Crystals of space group P4mm: calculated Fermi velocities

The Fermi velocities of 8 crystals of space group P4mm were obtained from LDA calculations performed with CP2K and are collected in the table. The column for the mean atomic mass is given by the formula and does not depend on the calculations.

| crystal | mean atomic mass (u) | mean Fermi velocity (×10⁵ m/s) |
|---|---|---|
| AlCuO2 | 30.63 | 1.8 |
| GaCuO2 | 41.32 | 5.2 |
| Fe2SeS | 55.68 | 2.9 |
| InCuO2 | 52.59 | 6.0 |
| CuSnS2 | 61.59 | 6.4 |
| Sn2TeSe | 111.00 | 6.8 |
| In2BiSb | 140.09 | 6.6 |
| In2SbP | 95.59 | 5.2 |

Of all entries, Sn2TeSe has the highest Fermi velocity and AlCuO2 the lowest, with 6.8 ×10⁵ m/s and 1.8 ×10⁵ m/s respectively. Where the Fermi velocity is higher, the mean atomic mass is mostly higher too. Not every pair fits. For GaCuO2 the Fermi velocity is 5.2 ×10⁵ m/s and the mean atomic mass is 41.32 u. For Fe2SeS they are 2.9 ×10⁵ m/s and 55.68 u. The mean atomic mass of GaCuO2 is lower, although its Fermi velocity is higher. Descending one group in the series AlCuO2 1.8 ×10⁵ m/s, GaCuO2 5.2 ×10⁵ m/s, InCuO2 6.0 ×10⁵ m/s, with all other elements unchanged, leads to a higher Fermi velocity at each step.